Below are 14 point defects in crystals that contain oxygen. For each one, the table shows the maximum atomic spin moment and maximum gap near the Fermi level that come out of our PBE calculations in CP2K. The structures we start from come out of an earlier relaxation with PBEsol, not with the method used here.

| crystal | crystal structure | defect | max. spin moment of an atom (μB) | max. gap near the Fermi level (eV) |
|---|---|---|---|---|
| ZrHfSi2O8 | I-4m2 | B-doped, cell of 36 atoms | 0.2 | 4.4 |
| Al3GaO6 | R3 | Zn-doped, cell of 40 atoms | 0.1 | 4.3 |
| Li8HfO6 | R-3 | 16.7% N | 0.9 | 3.7 |
| ZrO2 | P4_2/nmc | Zr vacancy, cell of 47 atoms | 0.7 | 3.3 |
| AlGa3O6 | R3 | Ga vacancy (site 2 of 3), cell of 39 atoms | 0.5 | 3.0 |
| YScSi2O7 | C2 | 7.14% N | 0.9 | 2.7 |
| HfTi3O8 | C222 | V-doped, cell of 36 atoms | 1.0 | 1.9 |
| Zr2HfTiO8 | C222 | 16.7% V | 1.0 | 1.9 |
| LiMgVO4 | Cmcm | Pt-doped, cell of 28 atoms | 0.3 | 1.4 |
| SiO2 | P4_2/mnm | P-doped, cell of 24 atoms | 1.0 | 1.1 |
| TiO2 | P4_2/mnm | N-doped, cell of 24 atoms | 0.8 | 1.0 |
| Mn3O4 | I4_1/amd | Cd-doped, cell of 28 atoms | 4.5 | 0.5 |
| MnGeO3 | R-3 | H interstitial, cell of 41 atoms | 4.8 | 0.3 |
| TiMnO3 | R3c | Mn vacancy, cell of 39 atoms | 4.5 | 0.3 |

The table shows a clear tendency. Crystals whose maximum atomic spin moment is larger mostly have a maximum gap near the Fermi level that is smaller. Li8HfO6 with 16.7% N breaks this: its maximum atomic spin moment is 0.9 μB against 0.3 μB for Pt-doped LiMgVO4, so it has the larger maximum atomic spin moment, yet its maximum gap near the Fermi level of 3.7 eV is larger than the 1.4 eV of Pt-doped LiMgVO4. The 3 crystals that contain manganese have a mean maximum gap near the Fermi level of 0.4 eV, and the others have one of 2.6 eV.